### Results for crystals of two elements: transverse speed of sound, elastic constant C12 and entropy at 298 K

Here we turn to 8 crystals of two elements. Their transverse speed of sound, elastic constant C12 and entropy at 298 K, as listed in the table, come from calculations with PBEsol performed in VASP 6.6.1. Strictly speaking, the mean atomic mass is not an outcome of the calculations but a consequence of the composition given by the formula.

| crystal | transverse speed of sound (km/s) | C12 (GPa) | entropy at 298 K (J/(K·mol of atoms)) | mean atomic mass (u) |
|---|---|---|---|---|
| NiCu3 (P-6m2) | 2.66 | 156.12 | 30.3 | 62.3 |
| LuAl3 (Cu3Au type) | 3.43 | 41.73 | 27.8 | 64.0 |
| Ga2Pd (antifluorite) | 1.53 | 100.54 | 39.4 | 82.0 |
| ZrSe (WC type) | 3.32 | 80.84 | 29.6 | 85.1 |
| TaO (Pm-3m) | 3.69 | 116.04 | 23.0 | 98.5 |
| FeTe2 (Pa-3) | 3.20 | 39.02 | 31.4 | 103.7 |
| AuPd3 (Cu3Au type) | 1.93 | 178.16 | 37.8 | 129.1 |
| PtBi2 (Pa-3) | 1.50 | 65.47 | 46.5 | 204.3 |

The transverse speed of sound gives little indication of the elastic constant C12 here. At the upper end of the elastic constant C12 values stands AuPd3 with 178.16 GPa. The lower end is held by FeTe2, with 39.02 GPa.